Below you will find 7 crystals of space group P2_1/c. Their band gap on the k-point mesh and net spin moment per atom were calculated with r2SCAN, and VASP was the program used. These calculations start from structures that had already been relaxed with PBE+U. Gaps under 0.1 eV are given as zero. The mean atomic mass in the table is not a calculated result. It follows directly from the chemical formula.

| crystal | gap on the k-point mesh (eV) | net moment per atom (μB) | mean atomic mass (u) |
|---|---|---|---|
| TiMnCo2F10 | 0.9 | 0.071 | 29 |
| CoNiSiO4 | 1.6 | 0.000 | 30 |
| Ba2FeB2O6 | 1.9 | 0.364 | 41 |
| MnSe2O6 | 1.8 | 0.333 | 34 |
| Mg2VMnF10 | 0.0 | 0.000 | 25 |
| La2MnIrO6 | 0.0 | 0.400 | 62 |
| Li3CrB2O6 | 3.0 | 0.250 | 16 |

Next, compare mean atomic mass and net spin moment per atom. In this table, a higher mean atomic mass usually goes along with a larger net spin moment per atom. Not every pair follows it. Compare CoNiSiO4 and Li3CrB2O6: the mean atomic mass of CoNiSiO4 is 30 u, that of Li3CrB2O6 is 16 u, but for the net spin moment per atom we find 0.000 μB for CoNiSiO4 and 0.250 μB for Li3CrB2O6, so the net spin moment per atom of CoNiSiO4 is smaller.

Keep in mind that these calculations say nothing about whether every crystal here can actually be made. Some are known only on paper.